### Crystals that contain tantalum and their mean nearest-neighbour distance, density and formation energy

Below, the table shows the mean nearest-neighbour distance, density and formation energy of 13 crystals that contain tantalum, as we calculate them with PBE in SIESTA. The mean atomic mass does not come from the calculations. It follows directly from the chemical formula.

| crystal | structure | mean nearest-neighbour distance (Å) | mean atomic mass (u) | density (g/cm³) | formation energy (eV/atom) |
|---|---|---|---|---|---|
| ZrTa2N3 | P-6m2 | 2.2483 | 82.5 | 11.96 | −1.24 |
| TaNbO5 | Pmm2 | 1.8911 | 50.6 | 5.90 | −2.83 |
| TiTaNb2Re4 | P2/m | 2.7227 | 144.9 | 14.94 | −0.23 |
| TaVSi2Ge2 | Cm | 2.6398 | 72.2 | 8.06 | −0.24 |
| TiTa2C3 | P-3m1 | 2.2136 | 74.3 | 11.29 | −0.81 |
| TaVS5 | I4mm | 2.2290 | 56.0 | 2.96 | −0.46 |
| ZrTa | P-3m1 | 3.0063 | 136.1 | 10.94 | 0.26 |
| Ti2TaCoSi4 | Pmmm | 2.5057 | 56.0 | 6.54 | −0.35 |
| Ta4S5O5 | P-1 | 2.0673 | 68.9 | 4.79 | −1.64 |
| TaSi5C6 | P3m1 | 1.9267 | 32.8 | 4.83 | −0.12 |
| Ta3Nb2C5 | C2/m | 2.2318 | 78.9 | 11.62 | −0.68 |
| BaSr2Ta3O9 | P4/mmm | 2.2006 | 66.6 | 8.15 | −3.06 |
| TaNbO5 | P2/m | 1.8675 | 50.6 | 4.83 | −2.73 |

The mean atomic mass and the density mostly rise together: a higher mean atomic mass usually comes with a higher density. Ta4S5O5 does not follow this trend. Its mean atomic mass is higher than that of TaNbO5 (Pmm2) (68.9 u against 50.6 u), but its density is lower (4.79 g/cm³ against 5.90 g/cm³). The volume per atom explains the result. It is 23.896 Å³ for Ta4S5O5 and 14.223 Å³ for TaNbO5 (Pmm2). Density is mean atomic mass divided by this volume, so the roomier structure of Ta4S5O5 makes it the less dense crystal despite its heavier atoms.